The table lists the bulk moduli of 12 crystals of space group Pm-3m, calculated with PBEsol in the unnamed plane-wave code. We take the mean atomic mass from the formula, not from the calculations.

```
crystal  bulk modulus (GPa)  mean atomic mass (u)
NbIr3                   346                   167
ZrIr3                   298                   167
ScIr3                   272                   155
ScRu3C                  260                    72
HfRh3                   246                   122
AlPt                    202                   111
PdCu3N                  192                    62
Au3Ag                   161                   175
SrSnO3                  157                    51
GdPd3                   145                   119
TiAl3                   112                    32
Sc3Al                    68                    40
```

In general, the mean atomic mass rises with the bulk modulus, although not in every case. Counter to this tendency, the mean atomic mass of ScRu3C (72 u) is lower than that of Au3Ag (175 u), even though the bulk modulus of ScRu3C is higher (260 GPa vs 161 GPa). Among the 3 crystals that contain iridium, the mean bulk modulus is 305 GPa, against 171 GPa for all other entries.